We calculated the Young's modulus and Fermi velocity of 11 crystals of space group Pmm2 with PBEsol in the unnamed plane-wave code. The results are collected in the table.

```
crystal  Young's modulus (GPa)  mean Fermi velocity (×10⁵ m/s)
PtIrW2                     497                           5.529
Ta2SiC                     234                           3.291
TiWC2                      358                           2.661
AlCuRh2                    238                           4.487
VWSiC                      266                           2.777
PtIrWMo                    484                           5.303
NbVCN                      452                           2.768
LuZrHf2                    138                           2.859
NiIrSi2                    263                           5.452
Ta2SiGe                    151                           6.923
TiTaCN                     347                           2.645
```

A plot of the Fermi velocity against the Young's modulus would show no clear trend for this set. For VWSiC and NiIrSi2, the Young's modulus is 266 GPa and 263 GPa, nearly the same, whereas the Fermi velocity is 2.777 ×10⁵ m/s and 5.452 ×10⁵ m/s.